For 13 crystals of three elements, the densities of states near the Fermi level were obtained from PBE calculations in VASP 6.6.1 and are collected in the following table. Prior to these calculations, all structures were relaxed at the PBEsol level. Unlike the other columns, the mean atomic mass is determined by the composition alone and was not calculated.

| crystal | structure | DOS within 0.2 eV of the Fermi level (states/eV per atom) | mean atomic mass (u) |
|---|---|---|---|
| InAuPd | P6_3/mmc | 0.32 | 139.40 |
| Zr6ZnPt | Pm-3 | 1.26 | 100.98 |
| Pd2SiGe | Pmn2_1 | 0.25 | 78.39 |
| Mn2Ni5Pt | Pmmm | 1.03 | 74.80 |
| ZnReS4 | P2/m | 0.47 | 63.31 |
| Si2GeSn | P3m1 | 0.11 | 61.88 |
| TaVS5 | I4mm | 0.58 | 56.03 |
| Al2Ni2Cu3 | R3m | 0.48 | 51.71 |
| Ni8CN | P4/mmm | 1.46 | 49.56 |
| Al2CoCu | Pmn2_1 | 0.46 | 44.11 |
| Al2CoNi | P2_1 | 0.76 | 42.90 |
| Ti4NbN5 | R-3m | 0.43 | 35.44 |
| TiFeO3 | Cmcm | 0.38 | 30.34 |

Among the crystals considered, Ni8CN has the highest density of states near the Fermi level, at 1.46 states/eV per atom, while the lowest density of states near the Fermi level, 0.11 states/eV per atom, is obtained for Si2GeSn. The density of states near the Fermi level does not vary in any systematic way with the mean atomic mass for these crystals. For the 4 crystals that contain nickel, the density of states near the Fermi level averages 0.93 states/eV per atom, against 0.47 states/eV per atom for all other entries.